# Crystals that contain cobalt: degree of spin polarisation near the Fermi level and density of states near the Fermi level

The table below lists the degree of spin polarisation near the Fermi level and density of states near the Fermi level of 18 crystals that contain cobalt, all calculated with LDA in GPAW. We take the structures as relaxed with PBEsol, a separate method from the one behind the tabulated values.

\begin{tabular}{lrr}
\hline
crystal & degree of spin polarisation (\%) & DOS within 0.2 eV of the Fermi level (states/eV per atom) \\
\hline
Co2PtRh (P2/m) & 55 & 1.5 \\
Co4PdPt5 (P4/m) & 50 & 1.5 \\
Fe3Co5 (P3m1) & 4 & 1.4 \\
CoRu (R-3m) & 7 & 1.4 \\
CoAg (Cmmm) & 76 & 1.3 \\
CrCoGe (P6\_3/mmc) & 37 & 1.3 \\
CoRhAs (P-62m) & 83 & 1.3 \\
FeCo2Pd (P2\_1/m) & 62 & 1.1 \\
Fe3Co (Cmmm) & 6 & 1.1 \\
Co2PdPt (C2/m) & 68 & 1.1 \\
Co3Pt2Re3 (Amm2) & 11 & 1.0 \\
CoCu (C2/m) & 60 & 0.9 \\
Co3Pd3Si2Ge (Pm) & 36 & 0.9 \\
FeCoPt2B2 (Fmm2) & 43 & 0.8 \\
MnAlCo2 (Heusler) & 89 & 0.5 \\
HfCoIrSi2 (Cmme) & 3 & 0.5 \\
TiCoBi2O6 (Fm-3m) & 29 & 0.4 \\
MnCdCoSi (P4mm) & 4 & 0.4 \\
\hline
\end{tabular}

The density of states near the Fermi level and the degree of spin polarisation near the Fermi level show no obvious connection across these crystals.